**Density and Fermi velocity of crystals that contain gallium**

The table lists the density and Fermi velocity of 11 crystals that contain gallium, calculated with PBEsol in VASP.

```
crystal   structure  density (g/cm³)  mean Fermi velocity (×10⁵ m/s)
GaRu3         Fm-3m             11.3                            2.31
GaBiN2        P-4m2              8.2                            3.72
LuScGaAu      F-43m             10.1                            3.82
YGaSbP         Pmm2              4.5                            3.94
LaGaHg        P-6m2              9.3                            4.12
AlGaFePd       P4mm              8.4                            5.27
GaSbAs2       P-4m2              5.2                            5.50
Ga2SbCl        R-3m              5.1                            5.56
GaIr2Sb       P-6m2             13.5                            7.59
GaAu2        I4/mmm             15.4                           10.36
GaIn2          Fmmm              7.2                           12.18
```

No clear link between the Fermi velocity and the density appears in these data. Not all of these crystals need be makeable, as calculations of this kind do not show that, and some exist only on paper.